## Volume per atom, density of states near the Fermi level, density and formation energy for crystals that contain nitrogen

The table lists the volume per atom, density of states near the Fermi level, density and formation energy of 7 crystals that contain nitrogen, calculated with PBEsol in VASP. Whether each crystal can actually be made is not settled by these calculations. Some are known only on paper.

| crystal | structure | volume per atom (Å³) | DOS within 0.2 eV of the Fermi level (states/eV per atom) | density (g/cm³) | formation energy (eV/atom) |
|---|---|---|---|---|---|
| TaW2N3 | Amm2 | 10.3 | 0.442 | 15.91 | −0.65 |
| TaW2N3 | Cm | 10.3 | 0.424 | 15.91 | −0.65 |
| Hf2TiMoN4 | I4/mmm | 10.5 | 0.562 | 10.99 | −1.55 |
| Zr2V2C3N | R-3m | 10.6 | 0.523 | 6.54 | −0.77 |
| AlGeN2 | P6_3/mmc | 11.0 | 0.356 | 4.80 | −0.30 |
| Al2PN | P4/mmm | 12.4 | 0.135 | 3.31 | −0.28 |
| SmGd2AlN | P4/mmm | 22.3 | 1.958 | 7.53 | −0.88 |

The 3 crystals that contain aluminium have a mean volume per atom of 15.2 Å³, the others one of 10.4 Å³. Where the density is higher, the volume per atom is usually smaller. SmGd2AlN has a higher density than AlGeN2 (7.53 g/cm³ against 4.80 g/cm³). Its volume per atom is nevertheless larger: 22.3 Å³ against 11.0 Å³. Mean atomic mass 101.2 u for SmGd2AlN, 31.9 u for AlGeN2. This difference accounts for the higher density of SmGd2AlN, which has the larger volume per atom.